### Calculated maximum gap near the Fermi level and defect formation energy of point defects in crystals that contain oxygen

This table brings together the maximum gap near the Fermi level and defect formation energy of 21 point defects in crystals that contain oxygen. The numbers come from calculations with PBEsol in the unnamed plane-wave code.

| crystal | crystal structure | defect | max. gap near the Fermi level (eV) | defect formation energy (eV) |
|---|---|---|---|---|
| Ti2ZnCdO6 | R3 | Zn-on-Cd antisite, cell of 40 atoms | 3.1 | -0.472 |
| Ba3Sr2Ta2Nb2O15 | P3m1 | O vacancy (site 2 of 5), cell of 23 atoms | 2.4 | 6.301 |
| LaGaO3 | Imma | Ga-on-La antisite, cell of 30 atoms | 2.5 | 6.077 |
| Li2VAlO4 | Pmmn | Li vacancy, cell of 31 atoms | 2.3 | 1.345 |
| Na3InP2O8 | C2/m | O vacancy (site 1 of 3), cell of 41 atoms | 3.0 | 4.456 |
| ScZn3AlO6 | R3m | Al-on-Zn antisite (site 2 of 3), cell of 33 atoms | 2.1 | -2.176 |
| Na2SeO4 | Fddd | O vacancy, cell of 27 atoms | 3.1 | 1.379 |
| ZrO2 | P4_2/nmc | Li interstitial, cell of 49 atoms | 4.0 | 1.507 |
| ScNbGe2O8 | I-4 | Ge vacancy (site 1 of 2), cell of 23 atoms | 2.6 | 10.574 |
| In2CdO4 | spinel | Na interstitial, cell of 29 atoms | 0.8 | 0.312 |
| SiCO4 | P2 | O vacancy (site 2 of 6), cell of 35 atoms | 5.1 | 4.496 |
| ScZnAlO4 | R3m | Al vacancy, cell of 27 atoms | 3.3 | 11.407 |
| Y2Sc4O9 | R3 | Y vacancy (7-fold site), cell of 59 atoms | 3.6 | 12.652 |
| KLi4NbO5 | P-1 | O vacancy (site 3 of 5), cell of 43 atoms | 2.8 | 6.403 |
| MgZn2O3 | I-4m2 | O vacancy (next to 4 Zn), −2.4% biaxial strain in the (001) plane, cell of 29 atoms | 2.3 | 3.685 |
| ZnGa2O4 | spinel | O vacancy, cell of 27 atoms | 1.2 | 4.945 |
| Al2Ga2GeO8 | C2/m | O vacancy (next to 1 Al and 2 Ga), cell of 38 atoms | 3.2 | 3.989 |
| HfTiPb2O6 | Pmm2 | O vacancy (next to 1 Hf and 1 Ti), cell of 39 atoms | 1.3 | 5.035 |
| Mg3Zn2O5 | R-3m | Li interstitial, cell of 41 atoms | 2.3 | 2.585 |
| SiGeO4 | Cmmm | Ge-on-Si antisite, cell of 24 atoms | 3.0 | 3.179 |
| K2TaNbO6 | P4/mmm | H interstitial, cell of 41 atoms | 1.7 | 2.997 |

In this table, the defect formation energy and the maximum gap near the Fermi level show no clear relation to each other.

The defects are neutral, and their energies refer to atoms exchanged with the pure elements.